We look at 13 crystals that contain bismuth in this table. The transverse speed of sound, formation energy and elastic constant C13 were calculated with MACE-MPA-0, using MACE.

```
crystal             transverse speed of sound (km/s)  formation energy (eV/atom)  C13 (GPa)
Sc3BiO6 (R3)                                     3.4                     −3.0601       92.1
CaBiAsO6 (P312)                                  2.9                     −1.7092       50.0
LiNbAgBiO6 (R3)                                  2.7                     −1.6297       62.3
Hf4BiAsP2 (P-6m2)                                2.6                     −1.0004      104.7
Sc2AlBiO6 (R32)                                  2.6                     −2.7425       81.1
ScAlBi2O6 (P-6m2)                                2.5                     −2.2787      106.7
AlRuBi2O6 (R-3)                                  2.3                     −1.6111       58.8
Gd4BiSbO4 (P4/mmm)                               2.0                     −2.7593       42.9
LaBiTeO2 (I4mm)                                  1.7                     −2.0783       47.2
Na6BiAs (P4/mmm)                                 1.7                     −0.3546       18.9
In2CuBiSe2 (I-4m2)                               1.5                     −0.2599       39.5
BiSb7 (R3m)                                      1.5                      0.0024       27.1
AlInBi2 (R-3m)                                   1.2                      0.1093       39.7
```

ScAlBi2O6 has the highest elastic constant C13 in the table, at 106.7 GPa. Na6BiAs has the lowest elastic constant C13, at 18.9 GPa. In most cases a higher transverse speed of sound goes with a higher elastic constant C13.

Compare CaBiAsO6 with ScAlBi2O6. The transverse speed of sound is 2.9 km/s for CaBiAsO6 and 2.5 km/s for ScAlBi2O6. By the tendency, you would expect the opposite of what we find: the elastic constant C13 of CaBiAsO6 is lower, 50.0 GPa against 106.7 GPa. The mean elastic constant C13 is 93.3 GPa for the 3 crystals that contain scandium. It is 49.1 GPa for all the others.